## Crystals that contain scandium: calculated band gap and effective hole mass

Here we compare 9 crystals that contain scandium in terms of their band gap and effective hole mass. The values were computed with LDA, using SIESTA. These calculations start from structures previously relaxed with PBEsol.

```
crystal,structure,band gap (eV),hole mass (mₑ)
Sc2AlN3,C2/c,0.395,0.40
Sc2AlN3,R3,1.251,0.46
Sc4AlInN6,Pm,0.769,0.62
Sc3Al2InN6,Cm,1.085,0.63
Y3ScSi6N8O6,Cm,2.513,1.46
BaSc2HfO6,Pmc2_1,3.423,1.52
ScAlGa2N4,P-42m,2.653,1.59
Sc3In5N8,P222,1.265,1.60
ScInO3,R-3,3.241,1.76
```

The band gap is largest for BaSc2HfO6 (3.423 eV) and smallest for Sc2AlN3 (C2/c) (0.395 eV). There is a general tendency for the effective hole mass to be larger where the band gap is larger. A counterexample is provided by BaSc2HfO6 and Sc3In5N8. With a band gap of 3.423 eV, BaSc2HfO6 lies above Sc3In5N8 at 1.265 eV, but its effective hole mass, at 1.52 mₑ, is smaller than the 1.60 mₑ found for Sc3In5N8. It is instructive to look at Sc2AlN3 (R3) and Sc3In5N8. Their band gap hardly differs (1.251 eV, 1.265 eV), but the effective hole mass of Sc2AlN3 (R3) is 0.46 mₑ and that of Sc3In5N8 is 1.60 mₑ. Whether every crystal listed here can be made is not something these calculations can answer, and some are known only on paper.